This table summarizes change in volume per atom and distance to the site's neighbours of 9 point defects in crystals that contain oxygen, as computed at the MACE-MPA-0 level with MACE.

```
crystal    crystal structure                                                             defect  change in volume (%)  mean distance to neighbours (Å)
Mg2ZnCdO4                 Pm  Fe-doped, −1% biaxial strain in the (001) plane, cell of 32 atoms                 0.321                            2.054
SiGeSn2O8               C2/m                                         Sb-doped, cell of 36 atoms                 0.450                            2.016
CoPtO2                  R-3m                                                           14.3% Cu                 0.536                            2.023
BaSrTi2O6               P4mm                                         Hf-doped, cell of 30 atoms                 1.876                            2.076
Zr2HfTiO8                 P2                                                           4.17% As                 2.083                            2.549
TiO2                P4_2/mnm                                         Sb-doped, cell of 24 atoms                 2.374                            2.021
HfO2                P4_2/nmc                                         Rh-doped, cell of 24 atoms                 3.146                            2.017
Ga2O3                   C2/m                                                             25% Ge                 3.657                            1.871
SnO2                  rutile                                                           12.5% As                16.581                            2.455
```

Across these crystals, change in volume per atom does not follow distance to the site's neighbours in any evident way. The largest distance to the site's neighbours in the table belongs to Zr2HfTiO8 with 4.17% As (2.549 Å), the smallest to Ga2O3 with 25% Ge (1.871 Å).